Below are SevenNet-l3i5 values of formation energy and mean nearest-neighbour distance for 13 crystals of four elements, all calculated with SevenNet 0.13.0. Such calculations leave open whether all of these crystals can be made. Several are so far only on paper.

```
crystal             formation energy (eV/atom)  mean nearest-neighbour distance (Å)
ScAl2GaN4 (P-42m)                        -1.18                                 1.95
Ba2TiPbO6 (Fm-3m)                        -2.39                                 2.20
Ca2ZrPbO6 (P4/mmm)                       -2.26                                 2.26
CoNi3Si3Ge (Pm)                          -0.46                                 2.30
Co2NiRhP2 (P-62m)                        -0.51                                 2.27
HfTi2CN2 (P3m1)                          -1.50                                 2.17
FeNiRu2Si8 (R3m)                         -0.41                                 2.35
CaZrCu2Sn2 (R3m)                         -0.41                                 2.70
Zr2HfNb2N5 (I4mm)                        -1.44                                 2.24
NaLaZr2O6 (I-42m)                        -3.11                                 2.21
Hf2SiSnO8 (P-1)                          -2.73                                 1.92
RbKNb2O6 (P4/mmm)                        -2.39                                 2.21
KLaZr2O6 (Pmm2)                          -3.14                                 2.20
```

Crystals with a larger mean nearest-neighbour distance tend to have a higher formation energy as well. Exceptions exist. One is NaLaZr2O6, whose mean nearest-neighbour distance of 2.21 Å is larger than the 1.95 Å of ScAl2GaN4, while its formation energy of -3.11 eV/atom is lower than the -1.18 eV/atom of ScAl2GaN4. The comparison of RbKNb2O6 with HfTi2CN2 also runs against the tendency. RbKNb2O6 has a larger mean nearest-neighbour distance, 2.21 Å compared with 2.17 Å, while its formation energy, -2.39 eV/atom, is lower than that of HfTi2CN2, -1.50 eV/atom. The 6 crystals that contain oxygen have a mean formation energy of -2.67 eV/atom, the others one of -0.84 eV/atom.